# Computed ionisation energy, electron affinity and minimum direct gap for films that contain oxygen

The table lists the ionisation energy, electron affinity and minimum direct gap of 14 films that contain oxygen, calculated with HSE06 in VASP. Geometries come from a separate, earlier relaxation with r2SCAN.

```
crystal	crystal structure	film	ionisation energy (eV)	electron affinity (eV)	minimum direct gap (eV)
SnO2(0001)	P3_221	10.4 Å	8.5	5.126	3.39
CaWO4(101)	I4_1/a	4.7 Å	8.4	1.786	6.58
TiO2(010)	Pbcn	8.4 Å	8.1	4.010	4.13
TaVO5(010)	P2_1/m	9.3 Å	7.4	4.776	2.64
ZnCdO2(010)	Cm	8.5 Å	6.7	4.585	2.15
MgO(11-20)	wurtzite	8.3 Å	6.7	2.099	4.56
ThSeO(100)	P4/nmm	4.0 Å	6.6	2.836	3.98
Na3In2CoO6(010)	C2/m	14.1 Å	5.6	2.734	2.96
Mg5ZnO6(010)	Cmmm	19.0 Å	5.5	1.514	4.98
Cu2O(311)	Pn-3m	6.4 Å	5.4	3.592	1.84
ScInO3(11-20)	P3m1	10.1 Å	5.3	2.244	3.02
LaLuO3(11-20)	P3m1	7.5 Å	5.1	1.230	4.15
LaCuO2(11-20)	R-3m	5.8 Å	4.3	1.319	3.12
BaSrO2(11-20)	P-6m2	9.1 Å	2.9	1.160	1.75
```

Crystals with a larger electron affinity tend to have a higher ionisation energy as well. Cu2O(311) is an exception: its electron affinity is larger than that of CaWO4(101) (3.592 eV against 1.786 eV), yet its ionisation energy is lower (5.4 eV against 8.4 eV). The lowest ionisation energy, 2.9 eV, belongs to BaSrO2(11-20), and the highest, 8.5 eV, to SnO2(0001).